Computed band gaps of crystals of space group P3m1

The following table gives calculated band gaps for 7 crystals of space group P3m1. The calculations used B3LYP as implemented in VASP. Before these calculations, the structures had been relaxed using PBEsol. Unlike the other columns, the mean atomic mass derives from the formula rather than from the calculations.

| crystal | band gap (eV) | mean atomic mass (u) |
|---|---|---|
| ZnSiN2 | 2.5 | 30.4 |
| ScGaIn2N4 | 2.4 | 50.0 |
| CdHg2Te3 | 0.4 | 149.4 |
| ZnHg2Te3 | 0.7 | 141.6 |
| Y2Sc3InN6 | 1.9 | 42.6 |
| Si2Sn | 1.0 | 58.3 |
| GaIn2N3 | 1.4 | 56.9 |

Where the band gap is larger, the mean atomic mass is usually lower. One departure from the trend concerns ScGaIn2N4 and Y2Sc3InN6. The band gap is 2.4 eV for ScGaIn2N4 and 1.9 eV for Y2Sc3InN6, while the mean atomic mass is 50.0 u and 42.6 u respectively, so the mean atomic mass of ScGaIn2N4 is higher. Among the crystals listed, ZnSiN2 has the largest band gap, at 2.5 eV, and CdHg2Te3 the smallest band gap, at 0.4 eV. The 4 crystals that contain nitrogen have a mean band gap of 2.0 eV. For the others, the mean is 0.7 eV.